Below are 8 crystals that contain lead. Their minimum optical phonon frequency, minimum direct gap, density and volume per atom come from PBE+U calculations carried out in the unnamed code.

<table>
<tr><th>crystal</th><th>structure</th><th>min. optical phonon at Γ (cm⁻¹)</th><th>minimum direct gap (eV)</th><th>density (g/cm³)</th><th>volume per atom (Å³)</th></tr>
<tr><td>HfTi2Pb3O9</td><td>P4/mmm</td><td>-161.5</td><td>2.2</td><td>8.69</td><td>13.25</td></tr>
<tr><td>Ti2SnPb3O9</td><td>P4/mmm</td><td>-144.1</td><td>2.3</td><td>8.30</td><td>13.07</td></tr>
<tr><td>ZrTi2Pb3O9</td><td>P4/mmm</td><td>-166.1</td><td>2.2</td><td>7.92</td><td>13.32</td></tr>
<tr><td>La2HfPbO6</td><td>R-3</td><td>72.5</td><td>2.8</td><td>7.57</td><td>16.67</td></tr>
<tr><td>Ba2TiPbO6</td><td>P4/mmm</td><td>-317.1</td><td>1.1</td><td>7.11</td><td>14.61</td></tr>
<tr><td>La2SnPbO6</td><td>R-3</td><td>73.6</td><td>3.0</td><td>7.01</td><td>16.57</td></tr>
<tr><td>La2TiPbO6</td><td>R-3</td><td>74.4</td><td>2.4</td><td>6.75</td><td>15.46</td></tr>
<tr><td>La2ZrPbO6</td><td>R-3</td><td>72.2</td><td>2.8</td><td>6.65</td><td>16.79</td></tr>
</table>

Comparing any two crystals, the one with the larger minimum direct gap usually has the higher minimum optical phonon frequency too. For La2HfPbO6 and La2TiPbO6, the minimum direct gap is 2.8 eV and 2.4 eV, and the minimum optical phonon frequency is 72.5 cm⁻¹ and 74.4 cm⁻¹. Here the crystal with the larger minimum direct gap has the lower minimum optical phonon frequency, against the tendency. One element descends its group in the series La2TiPbO6 74.4 cm⁻¹, La2ZrPbO6 72.2 cm⁻¹, La2HfPbO6 72.5 cm⁻¹, yet the minimum optical phonon frequency goes up and down rather than steadily one way. When a phonon frequency is listed as negative, the frequency is in fact imaginary. This indicates that the structure, in this form, is not stable.